Calculated defect formation energy, maximum gap near the Fermi level and maximum shift of a host atom for point defects in crystals that contain cadmium

We calculated the defect formation energy, maximum gap near the Fermi level and maximum shift of a host atom of 7 point defects in crystals that contain cadmium with PBE. The calculations were run in GPAW 26.7.0, and the results are collected in the table below.

```
crystal   crystal structure                              defect  defect formation energy (eV)  max. gap near the Fermi level (eV)  max. shift of a host atom (Å)
CdPtF6                  R-3   Cd interstitial, cell of 33 atoms                          -0.2                                1.17                            1.0
Cd4SeS3               P-43m  S-on-Se antisite, cell of 32 atoms                          -0.1                                0.89                            0.1
Cd3SeS2                P3m1   Cd interstitial, cell of 37 atoms                           1.8                                0.40                            0.2
CdF2               fluorite   Cu interstitial, cell of 25 atoms                           3.0                                0.28                            0.1
Ga2CdTe4                I-4        Cd vacancy, cell of 34 atoms                           2.3                                0.99                            0.3
CdS                wurtzite   Li interstitial, cell of 37 atoms                          -0.1                                1.08                            0.1
ZnCdTe2                P3m1        Cd vacancy, cell of 35 atoms                           2.2                                0.76                            0.3
```

Among these crystals the maximum gap near the Fermi level is largest for the Cd interstitial in CdPtF6 and smallest for the Cu interstitial in CdF2, with values of 1.17 eV and 0.28 eV. Broadly, the defect formation energy moves against the maximum gap near the Fermi level: a larger maximum gap near the Fermi level mostly goes with a lower defect formation energy. The Cd vacancy in Ga2CdTe4 and the Cd interstitial in Cd3SeS2 show an exception. The maximum gap near the Fermi level is larger for the Cd vacancy in Ga2CdTe4 (0.99 eV, against 0.40 eV for the Cd interstitial in Cd3SeS2), yet the defect formation energy of the Cd vacancy in Ga2CdTe4 is higher: 2.3 eV against 1.8 eV.

These energies describe neutral defects, where atoms are exchanged with the pure elements.